### Computed volume per atom, density, maximum zone-centre phonon frequency without LO shift and band gap: crystals of space group Amm2

For 6 crystals of space group Amm2, volume per atom, density, maximum zone-centre phonon frequency without LO shift and band gap were calculated with LDA in GPAW and are tabulated below.

| crystal | volume per atom (Å³) | density (g/cm³) | max. phonon at Γ, no LO shift (cm⁻¹) | band gap (eV) |
|---|---|---|---|---|
| Al4AsP3 | 20.63 | 2.774 | 433 | 1.2 |
| Si5Ge3 | 20.63 | 3.606 | 483 | 0.4 |
| HfTiGe2 | 16.45 | 9.377 | 282 | 0.0 |
| TiTaGe2 | 15.73 | 9.873 | 320 | 0.0 |
| BaTiO3 | 12.39 | 6.253 | 504 | 2.0 |
| B2PN | 11.79 | 2.346 | 1278 | 0.0 |

With 1278 cm⁻¹, B2PN tops the table in maximum zone-centre phonon frequency without LO shift. At the bottom is HfTiGe2, with 282 cm⁻¹. A higher density mostly goes with a lower maximum zone-centre phonon frequency without LO shift. This does not hold for BaTiO3 and Al4AsP3. Although BaTiO3 has the higher density (6.253 g/cm³ against 2.774 g/cm³), its maximum zone-centre phonon frequency without LO shift of 504 cm⁻¹ is higher than the 433 cm⁻¹ of Al4AsP3. Crystals that contain germanium (3 in all) average 362 cm⁻¹ in maximum zone-centre phonon frequency without LO shift, against 738 cm⁻¹ for the remaining ones.